# Calculated defect formation energy and maximum shift of a host atom of point defects in crystals that contain nitrogen

For 16 point defects in crystals that contain nitrogen, the defect formation energy and maximum shift of a host atom were calculated with PET-OMat-S, using UPET, and are summarised in the table.

```
crystal     crystal structure                                                     defect  defect formation energy (eV)  max. shift of a host atom (Å)
TaMo3N4                 P-3m1                               Ta vacancy, cell of 31 atoms                         0.676                          0.082
Al5GaAs2N4               P3m1                 Al vacancy (site 4 of 5), cell of 35 atoms                         2.718                          0.403
HfTi2CN2                P-3m1                               Hf vacancy, cell of 23 atoms                         3.493                          0.088
Hf3InN4                 Pm-3m                        Hf-on-In antisite, cell of 32 atoms                        -4.942                          0.054
HfTi2N3                 P-3m1                           B interstitial, cell of 25 atoms                         4.739                          0.447
Hf3Sn3N8                 R-3m        N vacancy (next to 2 Hf and 2 Sn), cell of 27 atoms                         1.370                          0.203
Mg4Si3SnN8                 C2                 Mg vacancy (site 3 of 3), cell of 31 atoms                         5.924                          0.149
Zr8C3N5                    Cm            C-on-N antisite (site 5 of 5), cell of 32 atoms                         1.823                          0.015
Sc2InN3                  Immm                        Sc-on-In antisite, cell of 30 atoms                        -4.660                          0.079
Al2GaN3                  P3m1                  N vacancy (site 3 of 6), cell of 47 atoms                         3.041                          0.113
MgSiN2                 Pna2_1                        Si-on-Mg antisite, cell of 32 atoms                         3.908                          0.533
MoN                    P6_3mc                           N interstitial, cell of 33 atoms                         6.587                          0.354
W3Mo5N8                    Cm           W-on-Mo antisite (site 3 of 3), cell of 32 atoms                         0.435                          0.020
Ta3Nb2VN6                  P3                 Nb vacancy (6-fold site), cell of 35 atoms                         3.399                          0.145
AlGa5N6                    Cm          Al-on-Ga antisite (site 1 of 5), cell of 24 atoms                        -1.878                          0.054
AlGaIn2N4                  Pm  N vacancy (next to 1 Al, 2 Ga and 1 In), cell of 31 atoms                         2.450                          0.267
```

The maximum shift of a host atom and the defect formation energy tend to rise together, with a larger maximum shift of a host atom usually accompanied by a higher defect formation energy. One departure from this is found for the Al vacancy in Al5GaAs2N4 compared with the Mg vacancy in Mg4Si3SnN8. The maximum shift of a host atom is larger for the Al vacancy in Al5GaAs2N4 (0.403 Å against 0.149 Å), but the defect formation energy is lower (2.718 eV against 5.924 eV). Likewise, the tendency is not followed by the N vacancy in Hf3Sn3N8 and the Hf vacancy in HfTi2CN2. A larger maximum shift of a host atom is found for the N vacancy in Hf3Sn3N8 than for the Hf vacancy in HfTi2CN2 (0.203 Å and 0.088 Å, respectively), while the defect formation energy of the N vacancy in Hf3Sn3N8, at 1.370 eV, is lower than that of the Hf vacancy in HfTi2CN2, at 3.493 eV.

The defects are neutral, and their energies are given for atoms exchanged with the pure elements.